**Point defects in crystals that contain silicon: defect formation energy and maximum shift of a host atom**

This table covers 12 point defects in crystals that contain silicon. Its columns give the defect formation energy and maximum shift of a host atom, computed with PET-OMat-S using UPET.

| crystal | crystal structure | defect | defect formation energy (eV) | max. shift of a host atom (Å) |
|---|---|---|---|---|
| ScInSi2O7 | C2 | Li interstitial, cell of 34 atoms | −0.5 | 0.53 |
| Si | Ia-3 | N interstitial, cell of 33 atoms | −0.1 | 0.78 |
| Hf3Ti4TaSi8 | Pm | Hf-on-Ti antisite (site 3 of 4), cell of 32 atoms | −0.1 | 0.05 |
| SiGe2Sn | P3m1 | Si-on-Ge antisite (site 4 of 4), cell of 32 atoms | 0.1 | 0.05 |
| Pt2SiGe | Pm | Ge-on-Si antisite (site 4 of 4), cell of 32 atoms | 0.4 | 0.10 |
| SiC | wurtzite | Li interstitial, −0.75% biaxial strain in the (0001) plane, cell of 49 atoms | 1.5 | 0.10 |
| WSiGe | I4mm | Si vacancy, cell of 26 atoms | 1.6 | 0.19 |
| CoSi2 | I4/mmm | Si vacancy, −1.2% biaxial strain in the (001) plane, cell of 23 atoms | 2.1 | 0.03 |
| ScNbSi4 | I4/mmm | Nb vacancy, cell of 23 atoms | 2.2 | 0.04 |
| W2MoSi6 | C2/m | Si vacancy (next to 2 Mo, 5 Si and 3 W), cell of 26 atoms | 2.2 | 0.12 |
| SiGe3 | P3m1 | Si vacancy (site 1 of 3), cell of 35 atoms | 2.5 | 0.21 |
| Si5Ge | I-4m2 | Ge vacancy, cell of 29 atoms | 3.4 | 0.48 |

The maximum shift of a host atom and the defect formation energy do not track each other here. Knowing one tells you little about the other.

Each defect is neutral. The energy is for atoms swapped with the pure elements.